We start from a table of 9 films with (11-20) faces. The columns give the band gap and surface energy, which were obtained from r2SCAN calculations run in VASP.

<table>
<tr><th>crystal</th><th>crystal structure</th><th>film</th><th>band gap (eV)</th><th>surface energy (J/m²)</th></tr>
<tr><td>WO3(11-20)</td><td>P6/mmm</td><td>5.0 Å</td><td>0.0</td><td>2.123</td></tr>
<tr><td>AgAu(11-20)</td><td>WC type</td><td>7.1 Å</td><td>0.0</td><td>1.072</td></tr>
<tr><td>B2PN(11-20)</td><td>R3m</td><td>4.3 Å</td><td>0.0</td><td>1.012</td></tr>
<tr><td>ThHg2(11-20)</td><td>P6_3/mmc</td><td>4.8 Å</td><td>0.0</td><td>0.981</td></tr>
<tr><td>Ca2N(11-20)</td><td>R-3m</td><td>8.9 Å</td><td>0.0</td><td>0.944</td></tr>
<tr><td>AlGeP(11-20)</td><td>P3m1</td><td>3.9 Å</td><td>1.3</td><td>0.852</td></tr>
<tr><td>CrCuS2(11-20)</td><td>R3m</td><td>5.2 Å</td><td>0.0</td><td>0.799</td></tr>
<tr><td>KBiS2(11-20)</td><td>R-3m</td><td>10.4 Å</td><td>1.4</td><td>0.486</td></tr>
<tr><td>K4HgP2(11-20)</td><td>R-3m</td><td>8.4 Å</td><td>0.6</td><td>0.344</td></tr>
</table>

Comparing the columns, crystals with a higher surface energy mostly have a smaller band gap. Compare AlGeP(11-20) and CrCuS2(11-20). AlGeP(11-20) has the higher surface energy, 0.852 J/m² against 0.799 J/m². But its band gap, 1.3 eV, is larger than the 0.0 eV of CrCuS2(11-20). The highest surface energy in the table belongs to WO3(11-20) (2.123 J/m²). The lowest belongs to K4HgP2(11-20) (0.344 J/m²).